# Table of crystals of three elements: density, elastic constant C13 and elastic constant C44

With MACE-MPA-0 in MACE 0.3.16, the density, elastic constant C13 and elastic constant C44 were calculated for 13 crystals of three elements. The results are listed in the table. The mean atomic mass is fixed by the formula. It is not obtained from the calculations.

```
crystal	structure	mean atomic mass (u)	density (g/cm³)	C13 (GPa)	C44 (GPa)
Y3TiO6	P-62m	41.06	3.9	65.3	24.41
Al6CoAg	P-6m2	41.09	4.3	42.0	9.01
Ti2NbAl3	P-3m1	44.93	4.5	43.4	27.36
MgSnSe2	P4/mmm	75.24	5.1	30.2	16.26
TiVC	P3m1	36.94	5.1	130.1	45.49
CsLaBi	I4/mmm	160.27	5.7	9.8	8.30
Zr2TiN	P6_3/mmc	61.08	6.0	53.6	11.63
Y3Ga2N5	R-3m	47.62	6.2	85.9	41.47
CrInO3	R3c	42.96	6.2	126.3	84.96
LaTlTe2	R-3m	149.62	6.4	19.5	15.77
FeCo2Ni	P4/mmm	58.10	8.6	143.8	118.24
GdLuO3	P3m1	76.04	9.3	101.5	74.90
TaCrC2	P4/mmm	64.24	10.7	153.3	127.53
```

Crystals with a higher elastic constant C44 mostly have a higher elastic constant C13 as well. This is a tendency, not a strict rule. MgSnSe2 is an exception. Its elastic constant C44 is higher than that of Zr2TiN (16.26 GPa against 11.63 GPa). Yet its elastic constant C13, 30.2 GPa, is lower than that of Zr2TiN, 53.6 GPa. A further exception is given by LaTlTe2 and Al6CoAg. The elastic constant C44 of LaTlTe2 is higher, 15.77 GPa compared with 9.01 GPa. Its elastic constant C13, however, is lower: 19.5 GPa for LaTlTe2, 42.0 GPa for Al6CoAg. At the top of the range in elastic constant C44 stands TaCrC2, with 127.53 GPa. At the bottom stands CsLaBi, with 8.30 GPa.